**Table of ionisation energy, electron affinity and band gap for sheets that contain hafnium**

This log entry collects the ionisation energy, electron affinity and band gap of 12 sheets that contain hafnium, calculated at the LDA level in VASP 6.6.1. For the structures, a prior PBE+D3(BJ) relaxation was used.

| crystal | form | ionisation energy (eV) | electron affinity (eV) | band gap (eV) |
|---|---|---|---|---|
| HfTeS | single layer | 5.514 | 5.5 | 0.00 |
| HfSnS4 | 2 layers | 6.674 | 6.5 | 0.15 |
| HfSe2 | 5 layers | 5.627 | 5.4 | 0.21 |
| ZrHfSnSe6 | 2 layers | 5.915 | 5.7 | 0.21 |
| ZrHfSe4 | single layer | 5.692 | 5.4 | 0.29 |
| HfSn2SeS5 | 2 layers | 6.251 | 5.9 | 0.38 |
| Hf2TiSnS8 | single layer | 6.515 | 6.0 | 0.54 |
| Hf4Se3S5 | 3 layers | 6.064 | 5.5 | 0.58 |
| Hf3Se2S4 | single layer | 6.040 | 5.3 | 0.69 |
| ZrHfS4 | 3 layers | 6.492 | 5.6 | 0.87 |
| ZrHf3S8 | 2 layers | 6.483 | 5.6 | 0.93 |
| ZrHf2S6 | 2 layers | 6.490 | 5.6 | 0.93 |

There is a general tendency for a larger electron affinity to come with a higher ionisation energy. An exception is HfTeS against Hf3Se2S4. Its electron affinity is larger (5.5 eV against 5.3 eV), yet its ionisation energy is lower (5.514 eV against 6.040 eV). A further pair goes against the trend as well. Compared with ZrHfS4, HfSn2SeS5 has the larger electron affinity, 5.9 eV against 5.6 eV, but its ionisation energy, at 6.251 eV, is lower than the 6.492 eV of ZrHfS4. At the top of the range sits HfSnS4, with an ionisation energy of 6.674 eV. HfTeS is at the bottom with 5.514 eV. Among the 9 crystals that contain sulfur, the mean ionisation energy comes to 6.280 eV, while the others have a mean of 5.745 eV.